### Computed formation energy, volume per atom and density, crystals of space group P4/mmm that contain chlorine

The formation energy, volume per atom and density shown here were calculated for 11 crystals of space group P4/mmm that contain chlorine with UPET at the PET-OMat-S+D3(BJ) level.

```
crystal     formation energy (eV/atom)  volume per atom (Å³)  density (g/cm³)
CsPbBrCl2                      −1.7006                  38.1             4.28
K2NiCl4                        −1.6135                  27.8             2.38
K2PdCl4                        −1.6191                  28.6             2.70
Rb2SnPbCl6                     −1.6882                  35.0             3.37
K2PtCl4                        −1.5669                  28.6             3.44
CsPbBr2Cl                      −1.6201                  39.9             4.46
CsKPb2Cl6                      −1.7230                  35.9             3.69
CsRbPb2Cl6                     −1.7493                  36.1             3.88
CsKSn2Cl6                      −1.6734                  34.0             3.04
CsNaPb2Cl6                     −1.6112                  37.0             3.51
CsKGe2Cl6                      −1.5761                  28.8             3.06
```

CsPbBr2Cl has the highest density in the table (4.46 g/cm³), and K2NiCl4 has the lowest density (2.38 g/cm³). Most crystals with a larger volume per atom also have a higher density, with some exceptions. Compare CsKSn2Cl6 and K2PtCl4. With 34.0 Å³, the volume per atom of CsKSn2Cl6 is larger than the 28.6 Å³ of K2PtCl4, yet its density, 3.04 g/cm³, is lower than 3.44 g/cm³. For each crystal, density is mean atomic mass divided by volume per atom. The mass is taken in u and the volume in Å³, and a factor of 1.6605 converts to g/cm³. Averaged over the 6 crystals that contain lead, the density is 3.87 g/cm³. For the remaining crystals it is 2.92 g/cm³. These results do not establish that all of the crystals can be synthesized, and some exist only as calculated structures.